### Exercise: minimum direct gaps for a set of crystals that contain oxygen

For this exercise, the minimum direct gaps of 11 crystals that contain oxygen were calculated with SCAN, using GPAW, and collected in the table below. The structures used here had first been relaxed with a different method, HSE06. The mean atomic mass in the table was not a result of the calculations but followed directly from the formula.

\begin{tabular}{lrrr}
\hline
crystal & structure & mean atomic mass (u) & minimum direct gap (eV) \\
\hline
ZrSiO4 & F-43m & 31 & 5.394 \\
HfSiO4 & F-43m & 45 & 5.336 \\
TiSiO4 & F-43m & 23 & 4.931 \\
Sr2TaAlO6 & Fm-3m & 48 & 4.183 \\
HfTiO4 & I4\_1md & 48 & 2.999 \\
TiO2 & I4\_1/amd & 27 & 2.939 \\
GaCuO2 & R-3m & 41 & 2.165 \\
SrBi2O6 & P-31m & 67 & 2.113 \\
BaSnO3 & cubic perovskite & 61 & 2.091 \\
WO3 & ReO3 type & 58 & 2.074 \\
Ba4BiPO & I4mm & 115 & 0.772 \\
\hline
\end{tabular}

- The largest minimum direct gap in the table belonged to ZrSiO4, at 5.394 eV, while Ba4BiPO had the smallest minimum direct gap, at 0.772 eV.
- The table showed a tendency for the mean atomic mass to be lower in crystals whose minimum direct gap was larger.
- Comparing HfSiO4 with TiO2 gave a counterexample. The minimum direct gap of HfSiO4, 5.336 eV, was larger than that of TiO2, 2.939 eV, whereas its mean atomic mass, 45 u, was higher than the 27 u found for TiO2.
- We split the table into the 3 crystals that contain silicon and the others. The mean minimum direct gap was 5.220 eV for the first group and 2.417 eV for the second.